Fermi velocity and density of crystals that contain copper

This table gives calculated values of the Fermi velocity and density for 14 crystals that contain copper. The calculations used LDA as implemented in VASP.

| crystal | structure | mean Fermi velocity (×10⁵ m/s) | density (g/cm³) |
|---|---|---|---|
| InCu2Ag | F-43m | 13.062 | 9.91 |
| Al3Cu | Cu3Au type | 12.223 | 4.16 |
| Cu3Pt | P4/mmm | 8.298 | 13.38 |
| HfInCu2 | Heusler | 7.481 | 11.45 |
| Cu2AgSb | F-43m | 6.352 | 9.44 |
| Ta2CuRu | Cmmm | 4.951 | 14.79 |
| InNi2Cu | P4/mmm | 4.613 | 9.92 |
| CuRuBC | Amm2 | 3.561 | 8.82 |
| Cu2IN | I-4m2 | 3.548 | 5.94 |
| MnCu2 | P-3m1 | 3.480 | 9.45 |
| CuRh2 | I4/mmm | 3.347 | 11.80 |
| CuPt3 | I4/mmm | 2.658 | 19.25 |
| InCoNiCu | F-43m | 2.433 | 9.94 |
| CdCuO2 | P3m1 | 1.856 | 6.65 |

The Fermi velocity ranges from 1.856 ×10⁵ m/s for CdCuO2 to 13.062 ×10⁵ m/s for InCu2Ag. No consistent pattern links the Fermi velocity to the density in these data.